## Worked example: change in volume per atom, distance to the site's neighbours and density of states near the Fermi level of point defects in crystals that contain tellurium

The following table collects the change in volume per atom, distance to the site's neighbours and density of states near the Fermi level for 10 point defects in crystals that contain tellurium. Every entry comes from a calculation with PBE+D3(BJ) in VASP 6.6.1.

<table>
<tr><th>crystal</th><th>crystal structure</th><th>defect</th><th>change in volume (%)</th><th>mean distance to neighbours (Å)</th><th>DOS within 0.4 eV of the Fermi level (states/eV per atom)</th></tr>
<tr><td>HfPtTeSe3</td><td>P3m1</td><td>8.33% P, −1% biaxial strain in the (0001) plane</td><td>-1.02</td><td>2.3849</td><td>0.29</td></tr>
<tr><td>GaTe</td><td>P6_3/mmc</td><td>Zn-doped, cell of 32 atoms</td><td>-0.85</td><td>2.5781</td><td>0.10</td></tr>
<tr><td>HfTeSe</td><td>P3m1</td><td>Cl-doped, cell of 27 atoms</td><td>-0.34</td><td>2.6764</td><td>0.25</td></tr>
<tr><td>Sn2TeSe2S</td><td>P3m1</td><td>As-doped, −1% biaxial strain in the (0001) plane, cell of 24 atoms</td><td>-0.63</td><td>2.7176</td><td>0.25</td></tr>
<tr><td>WMoTe2S2</td><td>Pm</td><td>25% Sb</td><td>1.35</td><td>2.7341</td><td>0.37</td></tr>
<tr><td>Pt4Te3Se5</td><td>P3m1</td><td>6.67% Bi</td><td>1.49</td><td>2.7470</td><td>0.32</td></tr>
<tr><td>W4Te5Se3</td><td>Pm</td><td>10% Sb</td><td>-0.58</td><td>2.7730</td><td>0.33</td></tr>
<tr><td>TiPd4Te6Se4</td><td>P3m1</td><td>5.56% I</td><td>0.66</td><td>2.7786</td><td>0.51</td></tr>
<tr><td>ZrTe2</td><td>CdI2 type</td><td>25% Br, −0.75% biaxial strain in the (0001) plane</td><td>0.76</td><td>2.8093</td><td>0.48</td></tr>
<tr><td>HfTeS</td><td>P-6m2</td><td>Sb-doped, cell of 24 atoms</td><td>3.18</td><td>2.8539</td><td>0.45</td></tr>
</table>

Comparing the columns, crystals with a larger distance to the site's neighbours mostly have a higher density of states near the Fermi level as well. Compare Sb-doped HfTeS and TiPd4Te6Se4 with 5.56% I. Sb-doped HfTeS has the larger distance to the site's neighbours, 2.8539 Å against 2.7786 Å. But its density of states near the Fermi level, 0.45 states/eV per atom, is lower than the 0.51 states/eV per atom of TiPd4Te6Se4 with 5.56% I. Reading down the density of states near the Fermi level column, TiPd4Te6Se4 with 5.56% I has the highest value at 0.51 states/eV per atom, and Zn-doped GaTe has the lowest at 0.10 states/eV per atom.